# Results for crystals of space group Cmmm that contain germanium: density of states near the Fermi level, density and volume per atom

The values in the table come from PBE calculations in VASP 6.6.1 and give the density of states near the Fermi level, density and volume per atom of 9 crystals of space group Cmmm that contain germanium. The mean atomic mass in the table is not a result of the calculations but follows from the formula.

| crystal | mean atomic mass (u) | DOS within 0.2 eV of the Fermi level (states/eV per atom) | density (g/cm³) | volume per atom (Å³) |
|---|---|---|---|---|
| TiVGe2 | 61.02 | 0.716 | 6.59 | 15.37 |
| CuGe3Te4 | 98.98 | 0.437 | 6.53 | 25.15 |
| GeSnTe2O2 | 79.76 | 0.298 | 6.13 | 21.60 |
| RuGeSe4 | 81.60 | 0.836 | 6.00 | 22.58 |
| GePbS2O2 | 62.66 | 0.539 | 5.92 | 17.59 |
| GePbSe4 | 99.29 | 0.832 | 5.79 | 28.46 |
| GeSnTe4 | 116.96 | 0.904 | 5.70 | 34.10 |
| SiGeS2O2 | 32.81 | 0.105 | 4.03 | 13.52 |
| GeSnS4 | 53.26 | 0.154 | 3.94 | 22.44 |

On the whole, the mean atomic mass rises with the volume per atom, with some exceptions. An exception is GeSnS4: its volume per atom of 22.44 Å³ is larger than that of GePbS2O2 (17.59 Å³), while its mean atomic mass of 53.26 u is lower than that of GePbS2O2 (62.66 u). Splitting the table, we find a mean volume per atom of 17.57 Å³ for the 3 crystals that contain oxygen and of 24.68 Å³ for the rest.